For 12 films with (110) faces, the ionisation energy and minimum direct gap were calculated with r2SCAN+rVV10 in the unnamed code and are given in the table.

| crystal | crystal structure | film | ionisation energy (eV) | minimum direct gap (eV) |
|---|---|---|---|---|
| Cs2PtI2Br4(110) | – | 8 Å, I at the surface | 5.86 | 1.056 |
| HgZnTe2(110) | I-42d | 11.1 Å | 5.24 | 1.330 |
| PbTe(110) | rock salt | 4.5 Å | 4.88 | 1.495 |
| GaP(110) | zinc blende | 11.7 Å | 5.57 | 2.003 |
| TiO2(110) | I4_1/amd | 4.0 Å | 6.28 | 2.283 |
| MgZnTe2(110) | I-42d | 6.7 Å | 5.71 | 2.455 |
| Cs2PtH2Br4(110) | – | 8 Å, H at the surface | 5.70 | 2.800 |
| Ba2YNbO6(110) | Fm-3m | 12.0 Å | 5.44 | 2.842 |
| LuVO4(110) | I4_1/amd | 7.5 Å | 7.88 | 3.012 |
| Y2Si2O7(110) | C2/m | 10.7 Å | 6.51 | 4.806 |
| YPO4(110) | I4_1/amd | 9.7 Å | 7.66 | 5.383 |
| CaF2(110) | fluorite | 3.8 Å | 7.67 | 6.819 |

CaF2(110) has the largest minimum direct gap in the set, 6.819 eV, while Cs2PtI2Br4(110) has the smallest minimum direct gap, 1.056 eV. Crystals with a higher ionisation energy tend to have a larger minimum direct gap. Compared with Ba2YNbO6(110), Cs2PtI2Br4(110) goes against the tendency. Its ionisation energy is higher (5.86 eV against 5.44 eV), but its minimum direct gap is smaller (1.056 eV against 2.842 eV). TiO2(110) and Cs2PtH2Br4(110) also depart from the tendency. Although TiO2(110) has the higher ionisation energy of the two (6.28 eV against 5.70 eV), its minimum direct gap of 2.283 eV is smaller than the 2.800 eV found for Cs2PtH2Br4(110). For the 3 crystals that contain yttrium, the mean minimum direct gap is 4.344 eV, against 2.584 eV for the rest.